The table below lists the formation energy and density of states near the Fermi level of 10 crystals that contain tantalum, as calculated with r2SCAN in GPAW 26.7.0. The column with the mean atomic mass requires no calculation, since it is determined by the formula alone.

```
crystal   structure  formation energy (eV/atom)  mean atomic mass (u)  DOS within 0.2 eV of the Fermi level (states/eV per atom)
TaRu           R-3m                       −0.03                   141                                                       0.99
TaNb4C5       P-6m2                       −0.27                    61                                                       0.78
TiTaVGe3       Imm2                       −0.14                    83                                                       0.74
TaW            Cmme                       −0.04                   182                                                       0.69
TaSi           Pnma                       −0.43                   105                                                       0.47
ZrTa3Si4         Pm                       −0.56                    93                                                       0.46
TaBC2          P3m1                        0.52                    54                                                       0.43
TaO2         rutile                       −2.80                    71                                                       0.35
Ta3NbC4        Cmmm                       −0.73                    85                                                       0.31
Ta6CN2         P312                       −0.93                   125                                                       0.28
```

Of the crystals listed, TaRu has the highest density of states near the Fermi level, 0.99 states/eV per atom, and Ta6CN2 the lowest, 0.28 states/eV per atom. On the whole, the crystals with the higher density of states near the Fermi level are also those with the higher formation energy. An exception is TaNb4C5. Its density of states near the Fermi level of 0.78 states/eV per atom exceeds the 0.43 states/eV per atom of TaBC2, but its formation energy, −0.27 eV/atom, is lower than that of TaBC2, 0.52 eV/atom.